Scope: 11 films with (100) faces. Quantities: mean nearest-neighbour distance and density of states near the Fermi level. All were calculated with r2SCAN+D3(BJ) in the unnamed plane-wave code.

\begin{tabular}{lrrrr}
\hline
crystal & crystal structure & film & mean nearest-neighbour distance (Å) & DOS within 0.2 eV of the Fermi level (states/eV per atom) \\
\hline
BaCu2As2(100) & I4/mmm & 6.3 Å & 2.55 & 0.584 \\
Cu2PS4(100) & I-42m & 13.3 Å & 2.10 & 0.865 \\
TiSi2(100) & Fddd & 9.5 Å & 2.46 & 0.481 \\
Mg3RuC4(100) & Immm & 6.8 Å & 1.79 & 0.364 \\
IrO2(100) & P4\_2/mnm & 4.5 Å & 1.93 & 0.806 \\
ZrAl3(100) & I4/mmm & 10.0 Å & 2.81 & 0.384 \\
Hf4N3(100) & I4/mmm & 11.2 Å & 2.21 & 0.417 \\
Li2Mg(100) & Cmcm & 9.8 Å & 2.84 & 0.506 \\
Sr2Cu3O5(100) & Cmmm & 5.8 Å & 2.00 & 0.280 \\
Zr3Si(100) & P4\_2/n & 10.9 Å & 2.74 & 1.015 \\
Zr2SiGe(100) & Pmn2\_1 & 9.6 Å & 2.59 & 0.312 \\
\hline
\end{tabular}

The mean nearest-neighbour distance does not follow the density of states near the Fermi level in any clear way in this set. The density of states near the Fermi level ranges from 0.280 states/eV per atom for Sr2Cu3O5(100) to 1.015 states/eV per atom for Zr3Si(100).